# Results for point defects in crystals that contain hafnium: maximum shift of a host atom and outward shift of the neighbours

We computed the maximum shift of a host atom and outward shift of the neighbours of 10 point defects in crystals that contain hafnium at the SevenNet-0 level in SevenNet, and the table gathers the values.

\begin{tabular}{lrrrr}
\hline
crystal & crystal structure & defect & max. shift of a host atom (Å) & mean outward shift of neighbours (Å) \\
\hline
MgHf2ZnO6 & R3 & Hf vacancy (site 2 of 2), cell of 39 atoms & 2.94 & 0.0 \\
HfSnO4 & Cmmm & O vacancy (next to 2 Hf and 1 Sn), cell of 23 atoms & 0.71 & -0.1 \\
HfTiO4 & P-42\_1m & Hf vacancy, cell of 23 atoms & 0.58 & 0.2 \\
HfIrRu2O8 & Pmmm & O vacancy (next to 1 Hf and 2 Ru), cell of 23 atoms & 0.30 & 0.1 \\
HfTi3O8 & P-4m2 & O vacancy (site 3 of 4), cell of 47 atoms & 0.27 & 0.1 \\
ZrHfSi2O8 & I-4m2 & Hf-on-Si antisite (site 2 of 2), cell of 36 atoms & 0.26 & 0.2 \\
Ba3HfPb2O9 & P4/mmm & Ba vacancy (site 1 of 2), cell of 29 atoms & 0.21 & 0.1 \\
ZrHfO4 & P-4m2 & O vacancy (next to 2 Zr), cell of 23 atoms & 0.11 & -0.1 \\
Hf3Al4C6 & R-3m & Hf vacancy (site 2 of 2), cell of 51 atoms & 0.09 & 0.1 \\
Zr3Hf2CN4 & R3m & N vacancy (site 2 of 4), cell of 29 atoms & 0.07 & 0.0 \\
\hline
\end{tabular}

The maximum shift of a host atom is largest for the Hf vacancy in MgHf2ZnO6 (2.94 Å) and smallest for the N vacancy in Zr3Hf2CN4 (0.07 Å). The outward shift of the neighbours and the maximum shift of a host atom vary largely independently of each other across the table.